**Density and mean nearest-neighbour distance of crystals of space group R-3c, calculated values**

I calculated the density and mean nearest-neighbour distance of 14 crystals of space group R-3c with PET-OMAD-S in UPET 0.3.1. The results are in the table. The mean atomic mass is not an output of the calculations but is fixed by the formula.

\begin{tabular}{lrrr}
\hline
crystal & mean atomic mass (u) & density (g/cm³) & mean nearest-neighbour distance (Å) \\
\hline
La2O3 & 65.16 & 6.0 & 2.3729 \\
TiAl5 & 30.46 & 3.2 & 2.7550 \\
Y2O3 & 45.16 & 5.3 & 2.2218 \\
Al & 26.98 & 2.7 & 2.7757 \\
AgNO3 & 33.97 & 4.4 & 1.4931 \\
YAlO3 & 32.78 & 5.4 & 1.9571 \\
AlF3 & 20.99 & 3.1 & 1.8101 \\
CdGeO3 & 46.61 & 7.5 & 1.9713 \\
CuAu2Sn3 & 135.60 & 10.6 & 2.6837 \\
Cs6Br4O & 103.01 & 4.1 & 3.1159 \\
In2O3 & 55.53 & 7.2 & 2.1329 \\
InF3 & 42.95 & 4.7 & 2.0824 \\
CaCO3 & 20.02 & 2.7 & 1.5030 \\
GaF3 & 31.68 & 4.4 & 1.8993 \\
\hline
\end{tabular}

As a tendency, a higher mean atomic mass goes with a higher density. Not every pair follows the tendency. Cs6Br4O has a higher mean atomic mass than YAlO3 (103.01 u against 32.78 u), yet its density of 4.1 g/cm³ is lower than the 5.4 g/cm³ of YAlO3. The volume per atom is 41.297 Å³ for Cs6Br4O and 10.064 Å³ for YAlO3. That difference explains why Cs6Br4O is the less dense crystal despite its heavier atoms, since density is mean atomic mass divided by volume per atom.